# Computed values for crystals that contain oxygen: formation energy, band gap and mean nearest-neighbour distance

For 9 crystals that contain oxygen we have calculated the formation energy, band gap and mean nearest-neighbour distance with LDA, using CP2K 2026.2, and the results are collected in the following table. Unlike the other columns, the mean atomic mass is not calculated but follows from the formula alone.

```
crystal    structure  formation energy (eV/atom)  band gap (eV)  mean nearest-neighbour distance (Å)  mean atomic mass (u)
Si6O           P-31m                       0.244           0.00                               2.2333                    26
Ga2CdSnO6      P-6m2                      −1.381           0.00                               1.9997                    47
AlBiO3           R3c                      −2.294           2.58                               1.9596                    57
ZnIn2GeO6      P-6m2                      −1.678           0.00                               1.9464                    46
AlInCu2O4      P-3m1                      −1.705           0.64                               1.8830                    42
Ti2CO2         I-4m2                      −1.936           0.70                               1.8589                    28
Mg2SiO4       spinel                      −2.978           5.15                               1.7734                    20
ZrSiO4            P2                      −3.204           4.45                               1.7004                    31
CdSnH2O4          Pm                      −1.544           1.11                               1.4269                    37
```

As a broad tendency, the crystals with the higher formation energy are those with the smaller band gap, but the tendency admits exceptions. CdSnH2O4 is an exception: its formation energy is higher than that of AlInCu2O4 (−1.544 eV/atom against −1.705 eV/atom), yet its band gap is larger, 1.11 eV against 0.64 eV. Averaged over the 3 crystals that contain silicon, the band gap comes to 3.20 eV, compared with 0.84 eV for the rest.